Calculated minimum direct gaps for crystals that contain oxygen

Calculated values of minimum direct gaps are given for 13 crystals that contain oxygen. The calculations used PBE in Quantum ESPRESSO. The crystal structures had been relaxed beforehand with PBEsol. Mean atomic masses are taken from the formulae, not from the calculations. These results say nothing about whether every crystal listed can be made, and some of them exist only on paper.

```
crystal           mean atomic mass (u)  minimum direct gap (eV)
Ta2ZnO6 (C2)                     58.14                    4.107
ZrTiO4 (P2_1/m)                  33.85                    3.362
LiCu3O2 (R-3m)                   38.26                    1.302
Sc2O3 (P-3m1)                    27.58                    3.933
Sr2ZrHfO6 (I4/m)                 54.09                    4.009
Y2Ge2O7 (C2/m)                   39.55                    4.156
ScBiO3 (Cc)                      60.39                    2.835
SnSiO4 (Ima2)                    35.13                    2.541
BaZrCl2O2 (P4mm)                 55.24                    1.885
Al2GaInO6 (R3)                   33.45                    3.175
LuScSi2O7 (C2)                   35.28                    4.983
SiGeSn2O8 (I-4)                  38.84                    1.692
NaGeNO (Pca2_1)                  31.41                    3.030
```

Sorting by mean atomic mass does not bring the minimum direct gap into any clear order. Splitting the table, the 3 crystals that contain scandium give a mean minimum direct gap of 3.917 eV, and the rest give 2.926 eV.